Table of transverse speed of sound, shear modulus and Poisson's ratio for crystals of space group Cmmm that contain aluminium

We calculate the transverse speed of sound, shear modulus and Poisson's ratio of 8 crystals of space group Cmmm that contain aluminium. We use MACE-MPA-0 and run the calculations in MACE 0.3.16. The table below shows the results. We list the mean atomic mass for comparison. It comes from the formula, not from the calculations.

```
crystal     transverse speed of sound (km/s)  shear modulus (GPa)  Poisson's ratio  mean atomic mass (u)
TaNbAl6                                4.457                  117             0.21                 54.47
ScAlGa2N4                              4.386                  108             0.27                 33.43
NbAl6W                                 4.046                  100             0.24                 54.83
Nb2AlGa5                               3.585                   96             0.23                 70.18
TiNbAl2                                3.526                   61             0.32                 48.68
Al6Ni5Cu                               3.301                   64             0.33                 43.24
TiTaAl2                                3.047                   67             0.31                 70.70
Al4CoPtRh2                             2.932                   76             0.33                 70.97
```

As a rule, a higher Poisson's ratio comes with a lower shear modulus. The rule is a tendency, not a law. An exception is ScAlGa2N4 against Nb2AlGa5. Its Poisson's ratio is higher (0.27 against 0.23), yet its shear modulus is higher (108 GPa against 96 GPa). TiNbAl2 shows the lowest shear modulus, 61 GPa. TaNbAl6 shows the highest, 117 GPa.